Crystals that contain zinc, calculated mean nearest-neighbour distance and density

Below are the calculated mean nearest-neighbour distance and density of 14 crystals that contain zinc. All values were obtained with SevenNet-l3i5 in SevenNet.

```
crystal,structure,mean nearest-neighbour distance (Å),density (g/cm³)
Ca2ZnCdS4,P4/mmm,2.7742,3.754
HgZnTe2,P3m1,2.7433,6.526
LaZnPt4,Cmmm,2.7321,14.475
ZnTe,P6_422,2.7162,6.013
ZnCr2Se4,spinel,2.5044,5.407
Zn5Pb2SeS6,R3m,2.4491,4.993
ZnCu2GeSe2S2,Pmn2_1,2.3280,4.869
BaZnSeO,Pm,2.2805,5.303
Zn4SnO5,I-4,2.0468,5.575
CaZn3O4,P3m1,2.0351,4.560
Mg3ZnO4,Pmm2,2.0258,3.651
ZrHfZn2O6,R3,2.0156,6.846
InGaZnO4,R3m,2.0097,6.123
ZnGeO2,Cmc2_1,1.9261,5.777
```

LaZnPt4 shows the highest density, 14.475 g/cm³, while Mg3ZnO4 shows the lowest density, 3.651 g/cm³. Within this set, the mean nearest-neighbour distance does not follow the density in any clear way. The density of ZnTe (6.013 g/cm³) is close to that of InGaZnO4 (6.123 g/cm³), whereas the mean nearest-neighbour distance differs markedly, at 2.7162 Å and 2.0097 Å.